## Table of density and volume per atom for crystals of space group P4/nmm that contain antimony

Using UPET with PET-MAD-S 1.6, density and volume per atom were computed for 14 crystals of space group P4/nmm that contain antimony, and these values make up the table below. Only the mean atomic mass was obtained without calculation, simply from the formula.

| crystal | density (g/cm³) | mean atomic mass (u) | volume per atom (Å³) |
|---|---|---|---|
| Cu2Sb | 8.537 | 83 | 16.134 |
| LaGaPd2Sb | 8.495 | 109 | 21.238 |
| SrPd2Sb2 | 7.714 | 109 | 23.419 |
| ZrGeSb | 7.444 | 95 | 21.238 |
| LaCuSb2 | 7.419 | 111 | 24.954 |
| LaZnSbO | 6.630 | 86 | 21.419 |
| BaCdSbF | 6.271 | 98 | 25.852 |
| LiLaSb2 | 6.037 | 97 | 26.776 |
| NaZnSb | 4.828 | 70 | 24.092 |
| KCdSb | 4.729 | 91 | 31.985 |
| SrSbP | 4.598 | 80 | 28.932 |
| CsKAgSbCl6 | 3.385 | 61 | 30.136 |
| RbCaSb | 3.356 | 82 | 40.794 |
| KMgSb | 3.234 | 62 | 31.694 |

If the rows are compared pairwise, the one with the higher density usually has the smaller volume per atom. Against the tendency, BaCdSbF combines a higher density than NaZnSb (6.271 g/cm³ against 4.828 g/cm³) with a volume per atom that is larger (25.852 Å³ against 24.092 Å³).

Comparing BaCdSbF with NaZnSb, we see that BaCdSbF has the larger volume per atom and yet the higher density. This follows from its heavier atoms, 98 u on average against 70 u, because density is mean atomic mass over volume per atom. KCdSb and CsKAgSbCl6 do not follow the tendency either. Here KCdSb has the higher density, at 4.729 g/cm³ against 3.385 g/cm³ for CsKAgSbCl6, while its volume per atom is larger, with 31.985 Å³ against 30.136 Å³. Why is KCdSb denser than CsKAgSbCl6 despite its larger volume per atom? Its atoms are heavier on average (91 u against 61 u), and since density is mean atomic mass over volume per atom, this outweighs the extra volume.